Listed here are the density and maximum zone-centre phonon frequency without LO shift of 7 crystals of space group P4/mmm that contain silver, as obtained from PET-MAD-S 1.6 calculations run in UPET.

| crystal | density (g/cm³) | max. phonon at Γ, no LO shift (cm⁻¹) |
|---|---|---|
| AgAu | 14.4 | 147 |
| AgIr2W | 18.2 | 191 |
| Rb2AgBiCl6 | 3.6 | 250 |
| CaAg2IN | 6.5 | 407 |
| Ag2BrF | 6.6 | 205 |
| Ti4Al5Ag | 4.5 | 328 |
| Zn2CoAg | 9.2 | 241 |

Crystals with a higher density mostly have a lower maximum zone-centre phonon frequency without LO shift. The tendency does not hold for CaAg2IN and Rb2AgBiCl6. With 6.5 g/cm³ against 3.6 g/cm³, CaAg2IN has the higher density, but with 407 cm⁻¹ against 250 cm⁻¹, its maximum zone-centre phonon frequency without LO shift is higher. The highest density in the table belongs to AgIr2W, at 18.2 g/cm³. The lowest belongs to Rb2AgBiCl6, at 3.6 g/cm³. Although CaAg2IN and Ag2BrF agree closely in density (6.5 g/cm³, 6.6 g/cm³), they differ clearly in maximum zone-centre phonon frequency without LO shift (407 cm⁻¹, 205 cm⁻¹).